Below are 18 crystals that contain magnesium. For each, the table gives elastic constant C11, shear modulus and elastic constant C13 as calculated with PET-MAD-S 1.6 in UPET.

| crystal | structure | C11 (GPa) | shear modulus (GPa) | C13 (GPa) |
|---|---|---|---|---|
| MgCdHgTe3 | P3m1 | 55 | 10 | 26.1 |
| Mg2Cd2Te3Se | R3m | 59 | 13 | 26.1 |
| Mg2CdTe2Se | P3m1 | 63 | 15 | 26.9 |
| MgZnCd2Te4 | P-4m2 | 64 | 15 | 33.2 |
| MgSn2Bi2 | R-3m | 71 | 20 | 28.9 |
| MgCdHgSe3 | P3m1 | 73 | 15 | 32.6 |
| Mg2Cd4HgSe7 | R3m | 74 | 16 | 33.2 |
| SrMg2Sb2 | P-3m1 | 74 | 26 | 20.0 |
| MgZn2BeTe4 | P3m1 | 75 | 22 | 23.2 |
| Mg3Hg2SeS4 | R3m | 76 | 16 | 40.1 |
| MgCuSe2 | P-6m2 | 81 | 15 | 29.3 |
| MgSn2As2 | R-3m | 91 | 26 | 26.9 |
| MgIn2As2 | R-3m | 92 | 26 | 34.0 |
| Mg3Be2Se4S | I-4m2 | 104 | 27 | 44.3 |
| Ca2MgF6 | P-3m1 | 127 | 36 | 70.3 |
| MgAl2AgAu2 | P-3m1 | 177 | 33 | 66.0 |
| MgZr4GeC2 | P-6m2 | 211 | 60 | 47.5 |
| Mg2SiSnN4 | I-4 | 227 | 86 | 125.2 |

- Mg2SiSnN4 has the highest shear modulus in the table, 86 GPa. MgCdHgTe3 has the lowest shear modulus, 10 GPa.
- The elastic constant C11 follows the shear modulus in most cases. A higher shear modulus tends to mean a higher elastic constant C11.
- An example that breaks the trend is MgSn2Bi2, whose shear modulus of 20 GPa is higher than the 15 GPa of MgCuSe2, but whose elastic constant C11 of 71 GPa is lower than the 81 GPa of MgCuSe2.
- Crystals that contain tin number 3. On average their shear modulus is 44 GPa. For the remaining crystals it is 23 GPa.